## Calculated ionisation energy and band gap of films with (010) faces

Below are the ionisation energy and band gap of 9 films with (010) faces. All values come from PBE calculations run in SIESTA. Before these calculations, all structures were relaxed with PBEsol.

| crystal | crystal structure | film | ionisation energy (eV) | band gap (eV) |
|---|---|---|---|---|
| Pb3TeSe2(010) | P2_1/m | 6.6 Å | 4.409 | 0.5 |
| K2BiSbTe4(010) | C2/m | 11.2 Å | 4.110 | 0.9 |
| CuAsS(010) | Pnma | 5.6 Å | 4.822 | 1.0 |
| Al3In2As4P(010) | Imm2 | 4.1 Å | 5.131 | 1.7 |
| Al2Ga3AsP4(010) | Cm | 3.9 Å | 5.558 | 1.9 |
| ZrGeO4(010) | Cmmm | 13.4 Å | 7.253 | 1.2 |
| NbVO5(010) | Cm | 5.5 Å | 6.285 | 1.7 |
| YTaO4(010) | P2/c | 5.4 Å | 7.460 | 4.7 |
| YTlBr4(010) | Cmmm | 10.5 Å | 6.547 | 3.1 |

- Ranked by ionisation energy, YTaO4(010) stands at the top with 7.460 eV and K2BiSbTe4(010) at the bottom with 4.110 eV.
- Crystals with a higher ionisation energy mostly have a larger band gap as well, though not in every case.
- The trend does not hold for ZrGeO4(010) and Al2Ga3AsP4(010). Although ZrGeO4(010) has the higher ionisation energy (7.253 eV against 5.558 eV), its band gap is smaller: 1.2 eV against 1.9 eV.
- For the rest of the table the mean ionisation energy is 5.096 eV, whereas the 3 crystals that contain oxygen average 6.999 eV.